# Gap between filled and empty levels and defect formation energy of point defects in crystals that contain gallium

Listed below are the gap between filled and empty levels and defect formation energy of 8 point defects in crystals that contain gallium, as calculated with HSE06 in the unnamed code.

| crystal | crystal structure | defect | gap between filled and empty levels (eV) | defect formation energy (eV) |
|---|---|---|---|---|
| AlGa3In3Sb7 | R3m | H interstitial, cell of 43 atoms | 0.0 | 1.4 |
| ScZn3GaO6 | R3m | O vacancy (site 3 of 6), cell of 32 atoms | 1.8 | 4.5 |
| AlGa6P4N3 | R3m | P vacancy (site 1 of 4), cell of 41 atoms | 0.0 | 2.3 |
| Ga2Se3 | I4_1md | Se-on-Ga antisite, cell of 40 atoms | 1.3 | 4.8 |
| Ga4CdO7 | C2/c | O interstitial, cell of 25 atoms | 3.7 | 1.9 |
| MgGaInTe4 | I-4 | In-on-Ga antisite, cell of 35 atoms | 2.1 | 0.0 |
| Ga2SeS2 | I4_1md | S vacancy, cell of 39 atoms | 2.8 | 2.5 |
| GaAlAs2 | I-42d | Ga-on-Al antisite, cell of 40 atoms | 2.0 | 0.3 |

The highest defect formation energy in the table belongs to the Se-on-Ga antisite in Ga2Se3, with 4.8 eV, and the lowest to the In-on-Ga antisite in MgGaInTe4, with 0.0 eV. In this table, the defect formation energy and the gap between filled and empty levels show no clear relation. These are neutral defects. Their energies are calculated for atoms exchanged with the pure elements.